# Interlayer binding energy and minimum direct gap of sheets that contain germanium

In this exercise we look at 6 sheets that contain germanium. Their interlayer binding energy and minimum direct gap were calculated with rev-vdW-DF2, using VASP, and are listed in the table.

```
crystal                                 form  binding energy of the two layers (J/m²)  minimum direct gap (eV)
GeBi2Te4    turned 180°, Te over a deeper Te                                    0.323                      0.7
GeIBr                 turned 180°, I over Ge                                    0.208                      2.2
Ge2BiSbSe5           turned 180°, Se over Sb                                    0.313                      0.4
Ge2Sb2S5                 parallel, S over Sb                                    0.286                      0.5
GeSe                    parallel, Ge over Ge                                    0.250                      1.7
GeC                      parallel, C over Ge                                    0.303                      1.6
```

GeBi2Te4 has the highest interlayer binding energy in the table, 0.323 J/m², and GeIBr the lowest, 0.208 J/m². In most cases, a crystal with a higher interlayer binding energy has a smaller minimum direct gap. Against this tendency, GeBi2Te4 has a higher interlayer binding energy than Ge2BiSbSe5 (0.323 J/m² against 0.313 J/m²) and still a larger minimum direct gap (0.7 eV against 0.4 eV).